The band gap and electronic permittivity shown here for 6 crystals of three elements come from GAM calculations run in VASP. These calculations start from structures that were relaxed with r2SCAN beforehand. Unlike the other columns, the mean atomic mass is simply worked out from each formula.

```
crystal,structure,band gap (eV),mean atomic mass (u),electronic relative permittivity
GaInF6,R-3,4.9,37.3,2.237
YNbO4,C2/m,3.3,41.0,4.271
Ge3SnO8,Immm,1.5,38.7,4.230
ScCuS2,I-42d,1.3,43.2,7.437
GeSnO4,I4_1md,1.4,42.6,4.276
NbAlO4,C2/m,3.5,30.6,4.129
```

On the whole, a higher electronic permittivity goes along with a smaller band gap in this table. Compare YNbO4 with Ge3SnO8. Although the electronic permittivity of YNbO4 is higher (4.271 against 4.230), its band gap is larger, at 3.3 eV against 1.5 eV. YNbO4 and GeSnO4 nearly match in electronic permittivity (4.271 and 4.276), while their values of band gap, 3.3 eV and 1.4 eV, are clearly apart. At 7.437, the electronic permittivity of ScCuS2 is the highest electronic permittivity here. The lowest electronic permittivity is that of GaInF6, at 2.237.